### Results for crystals that contain potassium: effective electron mass, band gap and effective hole mass

Below are 6 crystals that contain potassium. For each, the effective electron mass, band gap and effective hole mass were calculated with LDA, using VASP 6.6.1. The crystal structures had been relaxed beforehand with PBE.

\begin{tabular}{lrrrr}
\hline
crystal & structure & electron mass (mₑ) & band gap (eV) & hole mass (mₑ) \\
\hline
KYC4 & C2/m & 0.75 & 2.1 & 2.70 \\
KIn2AgS4 & I-4 & 0.15 & 0.7 & 2.34 \\
K4Ag2BiSb & Amm2 & 0.19 & 0.8 & 1.22 \\
KNaH2S2 & Pm & 0.36 & 2.6 & 0.94 \\
K2SrSnCl6 & P4/mmm & 0.28 & 1.6 & 0.21 \\
K2SnPbCl6 & P4/mmm & 0.22 & 1.2 & 0.13 \\
\hline
\end{tabular}

- Of all entries, KNaH2S2 has the largest band gap (2.6 eV). At the other end stands KIn2AgS4, with 0.7 eV.
- The effective electron mass and the band gap tend to rise together. Where the effective electron mass is larger, the band gap is mostly larger too.
- Compare KYC4 and KNaH2S2. The effective electron mass of KYC4 is larger, at 0.75 mₑ against 0.36 mₑ. Yet its band gap is smaller: 2.1 eV against 2.6 eV.